# Calculated elastic constant C13 and heat capacity at 300 K of crystals that contain oxygen

The table lists elastic constant C13 and heat capacity at 300 K for 15 crystals that contain oxygen, calculated with PBEsol in VASP.

| crystal | structure | C13 (GPa) | isobaric heat capacity at 300 K (J/(K·mol of atoms)) |
|---|---|---|---|
| NaSbO3 | R-3 | 26.89 | 19.4 |
| PbSb2O6 | P-31m | 60.21 | 19.1 |
| ZrO2 | P4_2/nmc | 65.43 | 19.3 |
| PbAs2O6 | P-31m | 67.23 | 18.3 |
| La2SeO2 | P-3m1 | 68.21 | 22.7 |
| MgCdC2O6 | R-3 | 71.68 | 15.8 |
| LiRhO2 | R-3m | 76.70 | 19.8 |
| ZnCdO2 | R3m | 94.62 | 20.8 |
| LuAsO4 | I4_1/amd | 100.48 | 18.7 |
| InCuO2 | R-3m | 108.88 | 20.2 |
| MgZn2O3 | P-3m1 | 110.95 | 21.0 |
| TiO | NiAs type | 117.61 | 20.1 |
| ZrTiO4 | I4_1/amd | 135.84 | 18.8 |
| GeO2 | rutile | 166.82 | 17.5 |
| CuRhO2 | R-3m | 168.90 | 18.7 |

No clear link between elastic constant C13 and heat capacity at 300 K appears here. The elastic constant C13 of PbAs2O6 (67.23 GPa) is close to that of La2SeO2 (68.21 GPa). Their heat capacities at 300 K, 18.3 J/(K·mol of atoms) and 22.7 J/(K·mol of atoms), are not. Of all entries, La2SeO2 has the highest heat capacity at 300 K (22.7 J/(K·mol of atoms)) and MgCdC2O6 the lowest (15.8 J/(K·mol of atoms)).